# A table of work function, net spin moment per atom and density of states near the Fermi level for films that contain cobalt

This table lists the work function, net spin moment per atom and density of states near the Fermi level of 9 films that contain cobalt. All values were calculated with LDA in SIESTA. Keep in mind where the structures come from. They were relaxed earlier with PBEsol.

```
crystal	crystal structure	film	work function (eV)	net moment per atom (μB)	DOS within 0.2 eV of the Fermi level (states/eV per atom)
CoPtRh2(001)	–	8 Å, Pt at the surface	5.5	0.65	1.44
Zn2Co3Pt15(111)	–	11 Å, Zn at the surface	5.4	0.40	1.37
CoPt(11-20)	R-3m	9.3 Å	4.9	1.08	1.29
AlCoRu(001)	Cmcm	8.5 Å	4.9	0.57	1.34
CoPtO2(11-20)	R-3m	8.4 Å	4.8	0.14	0.66
CoMoSi(110)	half-Heusler	5.8 Å	4.8	0.00	0.63
FeCo2Ni(110)	P4/mmm	3.5 Å	4.7	1.79	1.49
Co2NiCu2(001)	Immm	6.2 Å	4.1	0.84	1.58
AlCo(11-20)	WC type	4.1 Å	4.1	0.37	1.35
```

A rough rule holds in this set. A higher density of states near the Fermi level tends to come with a larger net spin moment per atom. Treat it as a tendency only. The trend does not hold for every pair. Compare Zn2Co3Pt15(111) with CoPt(11-20). The density of states near the Fermi level of Zn2Co3Pt15(111) is 1.37 states/eV per atom, that of CoPt(11-20) is 1.29 states/eV per atom. But the net spin moment per atom of Zn2Co3Pt15(111) is smaller, at 0.40 μB against 1.08 μB. Which crystal has the largest net spin moment per atom? It is FeCo2Ni(110), at 1.79 μB. The smallest belongs to CoMoSi(110), at 0.00 μB.